The following table reports calculated values of the density, formation energy and lattice parameter a for 7 crystals of space group P3m1 that contain sulfur, obtained at the PBE+D3(BJ) level in GPAW. The mean atomic mass given in the table is not a calculated result but follows directly from the chemical formula. Some of the crystals considered here exist only on paper, and calculations of this kind do not reveal whether all of them can be made.

```
crystal     density (g/cm³)  mean atomic mass (u)  formation energy (eV/atom)  a (Å)
V2WMoS8               5.214                 53.18                      -0.993   3.15
VW3Se2S6              7.433                 79.40                      -0.867   3.18
VWSe3S                7.386                 83.96                      -0.721   3.25
Mo4TeSe5S2            6.884                 80.86                      -0.696   3.27
NbTeS                 6.468                 84.19                      -0.791   3.45
Ta2Pt3Se9S            9.026                112.66                      -0.526   3.63
BeCd2SeS2             4.724                 62.82                      -0.608   3.91
```

- On the whole, the lattice parameter a and the formation energy rise together: where the lattice parameter a is larger, the formation energy is usually higher too.
- One pair that goes against it is NbTeS and VWSe3S. Although NbTeS has the larger lattice parameter a, 3.45 Å compared with 3.25 Å, its formation energy of -0.791 eV/atom is lower than the -0.721 eV/atom of VWSe3S.
- The formation energy spans the range from -0.993 eV/atom for V2WMoS8 to -0.526 eV/atom for Ta2Pt3Se9S.